Calculations with r2SCAN in the unnamed plane-wave code gave the density and band gap listed here for 9 crystals of space group P-43m.

| crystal | density (g/cm³) | band gap (eV) |
|---|---|---|
| Be4SO3 | 2.81 | 3.3 |
| Na3CuI4 | 3.37 | 2.6 |
| B4SbP3 | 4.08 | 1.1 |
| GaAl3As4 | 4.09 | 1.5 |
| Sc3InN4 | 4.32 | 2.7 |
| Mg3HgTe4 | 4.76 | 1.6 |
| Ge5Sn3 | 5.48 | 0.0 |
| Cu4SeO | 5.60 | 1.4 |
| GePb4C3 | 8.95 | 0.0 |

Across the table, the density tends to be lower in crystals whose band gap is larger. Mg3HgTe4 and B4SbP3 go against this tendency. The band gap of Mg3HgTe4 is larger (1.6 eV against 1.1 eV), yet its density is higher: 4.76 g/cm³ against 4.08 g/cm³. At 8.95 g/cm³, the density of GePb4C3 is the highest in the table. The lowest is that of Be4SO3, at 2.81 g/cm³.